Maximum atomic spin moments of crystals that contain oxygen

The table gives maximum atomic spin moments for 9 crystals that contain oxygen, calculated with PBE in SIESTA 5.4.2. All calculations use structures relaxed with LDA. Unlike the other columns, mean atomic mass is taken from the formula, not calculated.

| crystal | mean atomic mass (u) | max. spin moment of an atom (μB) |
|---|---|---|
| TiNbVWO8 (Cm) | 41.96 | 1.464 |
| LiNbFeO4 (Imma) | 31.38 | 3.570 |
| MgCdNi4O8 (F-43m) | 35.68 | 0.755 |
| La2RuBiO6 (Fm-3m) | 68.39 | 0.778 |
| Li2InFeO4 (I-4m2) | 31.07 | 3.530 |
| TiNb2VO8 (Cm) | 34.38 | 1.684 |
| ZnCdNi4O8 (F-43m) | 38.61 | 0.759 |
| TiTaO4 (P-4m2) | 48.80 | 0.675 |
| HfTi2VO8 (P2) | 37.76 | 0.884 |

Where the maximum atomic spin moment is larger, the mean atomic mass is mostly lower. An exception is TiNbVWO8. Its maximum atomic spin moment, 1.464 μB, is larger than that of MgCdNi4O8, 0.755 μB, but its mean atomic mass, 41.96 u, is higher than the 35.68 u of MgCdNi4O8.